Calculated elastic constants C12 of crystals with the zinc-blende structure

We calculated the elastic constants C12 of 14 crystals with the zinc-blende structure with PET-OMat-S in UPET. The results are collected in the table below. The mean atomic mass in the table is not a result of the calculations. It follows directly from the chemical formula.

| crystal | mean atomic mass (u) | C12 (GPa) |
|---|---|---|
| AlN | 20 | 140 |
| TiC | 30 | 136 |
| HfC | 95 | 133 |
| ZnO | 41 | 114 |
| NiSe | 69 | 84 |
| CuSe | 71 | 68 |
| BAs | 43 | 63 |
| AlAs | 51 | 48 |
| GaAs | 72 | 41 |
| InAs | 95 | 37 |
| CdTe | 120 | 29 |
| MgTe | 76 | 27 |
| AgI | 117 | 25 |
| NaI | 75 | 10 |

In general, the elastic constant C12 is lower where the mean atomic mass is higher, although there are exceptions. HfC and AlAs do not follow this tendency. HfC has the higher mean atomic mass (95 u against 51 u), but its elastic constant C12 is higher (133 GPa against 48 GPa). The highest elastic constant C12 in the table belongs to AlN (140 GPa), and the lowest to NaI (10 GPa).